**Films that contain copper: mean nearest-neighbour distance, ionisation energy and minimum direct gap**

Listed here are 10 films that contain copper and their mean nearest-neighbour distance, ionisation energy and minimum direct gap, each value calculated by the unnamed code with PBEsol.

| crystal | crystal structure | film | mean nearest-neighbour distance (Å) | ionisation energy (eV) | minimum direct gap (eV) |
|---|---|---|---|---|---|
| TiCdCu2S4(100) | I-42m | 5.4 Å | 2.21 | 5.99 | 1.5 |
| SrCu2SiS4(100) | I-42m | 9.2 Å | 2.27 | 4.90 | 1.3 |
| Mg2InCuS4(100) | I-42m | 5.6 Å | 2.38 | 4.84 | 1.3 |
| Cu2GeSe2S(100) | Cmc2_1 | 5.8 Å | 2.27 | 5.10 | 0.9 |
| LiCuS(101) | P4_2/mmc | 12.7 Å | 2.31 | 3.56 | 0.9 |
| CdCu2SiTe4(100) | I-42m | 15.2 Å | 2.53 | 5.23 | 0.7 |
| AlIn2Cu3O6(100) | C2/m | 15.2 Å | 1.88 | 5.01 | 0.7 |
| GaCuO2(11-20) | R-3m | 7.4 Å | 1.86 | 4.74 | 0.7 |
| InCuO2(11-20) | R-3m | 5.0 Å | 1.88 | 4.66 | 0.4 |
| SrCu2S2(100) | I4/mmm | 11.2 Å | 2.39 | 3.83 | 0.4 |

In this set, minimum direct gap does not follow mean nearest-neighbour distance in any clear way. The largest mean nearest-neighbour distance belongs to CdCu2SiTe4(100) (2.53 Å), the smallest mean nearest-neighbour distance to GaCuO2(11-20) (1.86 Å).